Values of ionisation energy, mean nearest-neighbour distance, surface energy and minimum direct gap in films with (110) faces

Calculations with PBEsol, run in the unnamed plane-wave code, provide the ionisation energy, mean nearest-neighbour distance, surface energy and minimum direct gap of the 10 films with (110) faces below.

| crystal | crystal structure | film | ionisation energy (eV) | mean nearest-neighbour distance (Å) | surface energy (J/m²) | minimum direct gap (eV) |
|---|---|---|---|---|---|---|
| YPO4(110) | I4_1/amd | 9.7 Å | 7.424 | 1.67 | 0.946 | 4.87 |
| CsCl(110) | CsCl type | 14.4 Å | 5.460 | 3.48 | 0.168 | 4.51 |
| TiO2(110) | Pbcn | 3.5 Å | 7.667 | 1.79 | 0.702 | 3.29 |
| SiGeO4(110) | I4_1md | 6.5 Å | 8.492 | 1.76 | 1.101 | 3.03 |
| CdF2(110) | fluorite | 15.2 Å | 7.369 | 2.30 | 0.582 | 3.02 |
| Cd2SeS(110) | I-42d | 4.2 Å | 5.839 | 2.48 | 0.321 | 1.99 |
| In2Ge2O7(110) | C2/m | 10.5 Å | 7.431 | 1.83 | 0.909 | 1.88 |
| SnO2(110) | Pbcn | 3.7 Å | 7.711 | 1.98 | 1.147 | 1.71 |
| SrCaTe2(110) | P4/mmm | 12.9 Å | 4.580 | 3.17 | 0.329 | 1.65 |
| In2SbAs(110) | I-42d | 11.2 Å | 4.702 | 2.67 | 0.496 | 0.62 |

- Of all entries, SiGeO4(110) has the highest ionisation energy (8.492 eV) and SrCaTe2(110) the lowest ionisation energy (4.580 eV).
- Crystals with a higher ionisation energy tend to have a higher surface energy as well, though not in every case.
- Compared with SrCaTe2(110), CsCl(110) has a higher ionisation energy (5.460 eV against 4.580 eV) and still a surface energy that is lower (0.168 J/m² against 0.329 J/m²).
- The tendency fails for TiO2(110) and YPO4(110) too. Here TiO2(110) has the higher ionisation energy, 7.667 eV against 7.424 eV, but its surface energy (0.702 J/m²) is lower than that of YPO4(110) (0.946 J/m²).
- Among the crystals that contain oxygen, 5 in number, the ionisation energy averages 7.745 eV. Among the rest it averages 5.590 eV.